Defect formation energy and maximum shift of a host atom in a set of point defects in crystals that contain hafnium

The table below gives the defect formation energy and maximum shift of a host atom of 16 point defects in crystals that contain hafnium, calculated with PET-MAD-S 1.6 in UPET.

```
crystal     crystal structure                                               defect  defect formation energy (eV)  max. shift of a host atom (Å)
Zr4Hf3Sn                 Pmm2    Zr-on-Hf antisite (site 3 of 3), cell of 32 atoms                         −0.04                           0.01
BaHfS3       cubic perovskite                          S vacancy, cell of 39 atoms                          2.73                           0.23
SrHfSe6                     –           Hf-on-Sr antisite, sheet, cell of 32 atoms                          0.04                           0.33
HfTi2NbSi8                 Pm           Si vacancy (site 7 of 8), cell of 23 atoms                          1.43                           0.10
HfTiS4                     Pc                  Hf-on-Ti antisite, cell of 24 atoms                         −1.08                           0.08
HfTiSi4                  Amm2                  Ti-on-Hf antisite, cell of 30 atoms                          0.13                           0.07
HfTi7N4                  Amm2            N vacancy (site 1 of 3), cell of 23 atoms                          4.82                           0.03
HfTi2CN2               I4/mmm                     N interstitial, cell of 31 atoms                          3.06                           0.66
HfGa2Ag                P4/mmm                         Ga vacancy, cell of 31 atoms                          1.58                           0.07
Zr2HfTiN4                Pmm2           Zr vacancy (site 1 of 2), cell of 31 atoms                          4.81                           0.09
ZrHfAl4C5                 R3m            C vacancy (site 5 of 5), cell of 32 atoms                          0.80                           0.38
HfTi3N4                  Cmmm    Hf-on-Ti antisite (site 1 of 2), cell of 32 atoms                          0.16                           0.04
Hf2Ti3C2N3                R3m  C vacancy (next to 3 Hf and 3 Ti), cell of 39 atoms                          1.64                           0.10
HfSi                     Pnma                         Si vacancy, cell of 31 atoms                          2.25                           0.10
Hf3Nb2C5                 R-3m                         Nb vacancy, cell of 29 atoms                          7.19                           0.09
HfPtSi                   Pnma                         Hf vacancy, cell of 23 atoms                          3.49                           0.12
```

Among these crystals, the N interstitial in HfTi2CN2 has the largest maximum shift of a host atom (0.66 Å) and the Zr-on-Hf antisite in Zr4Hf3Sn the smallest (0.01 Å). The defect formation energy does not follow the maximum shift of a host atom in any clear way across this set. On average, the maximum shift of a host atom is 0.31 Å for the 4 crystals that contain carbon, and 0.11 Å for the rest. Defect energies are given for neutral defects, with atoms exchanged with the pure elements.